## Data set on crystals with the zinc-blende structure: band gaps

This section reports the band gaps of 10 crystals with the zinc-blende structure. The values were calculated with GPAW 26.7.0, using PW91. The crystal structures used here had previously been relaxed with PBEsol. No calculation is involved in the mean atomic mass, which is determined by the formula.

| crystal | band gap (eV) | mean atomic mass (u) |
|---|---|---|
| BeO | 7.544 | 13 |
| BN | 4.531 | 12 |
| MgO | 3.666 | 20 |
| BP | 1.395 | 21 |
| BAs | 1.289 | 43 |
| CdS | 1.092 | 72 |
| BSb | 0.815 | 66 |
| CdTe | 0.714 | 120 |
| CoGe | 0.000 | 66 |
| CdO | 0.000 | 64 |

When the crystals are compared in pairs, the one with the higher mean atomic mass usually has the smaller band gap. A counterexample is CdS, whose mean atomic mass (72 u) is higher than that of CdO (64 u) but whose band gap (1.092 eV) is larger than the value for CdO (0.000 eV). The 3 crystals that contain oxygen have a mean band gap of 3.737 eV, against 1.405 eV for the rest.